# Results for crystals of space group Fd-3m: mean nearest-neighbour distance and formation energy

For 18 crystals of space group Fd-3m, the mean nearest-neighbour distance and formation energy were calculated with PET-OMat-S, using UPET, and the results are collected in the table. No calculation enters the mean atomic mass, which follows from the composition given by each formula.

\begin{tabular}{lrrr}
\hline
crystal & mean atomic mass (u) & mean nearest-neighbour distance (Å) & formation energy (eV/atom) \\
\hline
AlH3 & 7.50 & 1.72 & -0.038 \\
Si3N4 & 20.04 & 1.82 & -1.010 \\
V2C & 37.96 & 2.01 & -0.439 \\
Si2C & 22.73 & 2.05 & 0.678 \\
TiCrN2 & 31.97 & 2.08 & -1.102 \\
NbVC2 & 41.97 & 2.15 & -0.449 \\
MnS2 & 39.69 & 2.35 & -0.582 \\
CsOs2S6 & 78.41 & 2.49 & -0.151 \\
FeRu & 78.46 & 2.63 & 0.172 \\
CoPd & 82.68 & 2.66 & 0.097 \\
MgZnSe2 & 61.91 & 2.71 & -0.797 \\
PbSe2 & 121.71 & 2.86 & -0.033 \\
MgAl & 25.64 & 2.94 & 0.075 \\
Sn2SeS & 87.11 & 2.96 & -0.428 \\
NaAu & 109.98 & 2.99 & -0.310 \\
NaBiSe2 & 97.48 & 3.00 & -0.728 \\
LiPb & 107.07 & 3.22 & -0.188 \\
NaTl & 113.69 & 3.31 & -0.123 \\
\hline
\end{tabular}

The mean atomic mass and the mean nearest-neighbour distance move mostly in the same direction: a higher mean atomic mass usually goes with a larger mean nearest-neighbour distance. Compare CsOs2S6 with MgAl: although CsOs2S6 has the higher mean atomic mass, 78.41 u as opposed to 25.64 u, its mean nearest-neighbour distance (2.49 Å) is smaller than that of MgAl (2.94 Å). Of all crystals in the table, NaTl has the largest mean nearest-neighbour distance, at 3.31 Å, and AlH3 the smallest, at 1.72 Å.